This table covers 14 crystals that contain gallium. Its columns hold the densities of states near the Fermi level, which we obtain from PBE calculations in ABINIT. PBEsol supplies the relaxed structures on which these calculations rest. Unlike the other columns, the mean atomic mass is not a calculated result but follows from the formula.

```
crystal       structure  DOS within 0.2 eV of the Fermi level (states/eV per atom)  mean atomic mass (u)
AlGaBi2            P3m1                                                       0.04                128.67
Ga2PN              P3m1                                                       0.08                 46.11
Li2GaBC2          P-6m2                                                       0.11                 19.74
Ga3InAsN3          P3m1                                                       0.12                 55.12
AlGaAsP3           P3m1                                                       0.17                 44.09
VGaC2              P3m1                                                       0.28                 36.17
Hf4AlGaC2         P-6m2                                                       0.29                104.34
Ti4AlGaC2         P-6m2                                                       0.34                 39.02
GaBSbAs            P3m1                                                       0.38                 69.30
Ga2Pt      antifluorite                                                       0.38                111.51
GaGeSn2              Cm                                                       0.42                 94.94
GaHg2BC2          P-6m2                                                       0.43                 84.29
MgZrGaRu          F-43m                                                       0.61                 71.58
Ti2GaSeS2            C2                                                       0.65                 51.42
```

Here the mean atomic mass gives no clear guide to the density of states near the Fermi level. Of all entries, Ti2GaSeS2 shows the highest density of states near the Fermi level (0.65 states/eV per atom), while AlGaBi2 shows the lowest density of states near the Fermi level (0.04 states/eV per atom).